Calculations with WC in SIESTA provided the density of states near the Fermi level and maximum atomic spin moment of the 6 point defects in crystals that contain titanium collected in the following table. Structural relaxation preceded these calculations and was performed with PBEsol.

| crystal | crystal structure | defect | DOS within 0.4 eV of the Fermi level (states/eV per atom) | max. spin moment of an atom (μB) |
|---|---|---|---|---|
| TiAu4 | I4/m | 16.7% V | 0.543 | 2.228 |
| HfTiN | Cmmm | Fe-doped, cell of 24 atoms | 0.537 | 1.578 |
| HfTi2WO8 | Pmm2 | V-doped, cell of 24 atoms | 0.413 | 1.478 |
| TiVO4 | Cmmm | O vacancy (next to 2 Ti and 1 V), cell of 23 atoms | 0.461 | 1.353 |
| Ti5In2CoN2 | I4/mmm | 20% Zr | 0.915 | 0.790 |
| TiFe2Sn | Heusler | 25% Co | 0.528 | 0.742 |

Among the crystals in the table, Ti5In2CoN2 with 20% Zr has the highest density of states near the Fermi level, at 0.915 states/eV per atom, and V-doped HfTi2WO8 has the lowest density of states near the Fermi level, at 0.413 states/eV per atom. In the present set, the density of states near the Fermi level offers no clear indication of the maximum atomic spin moment.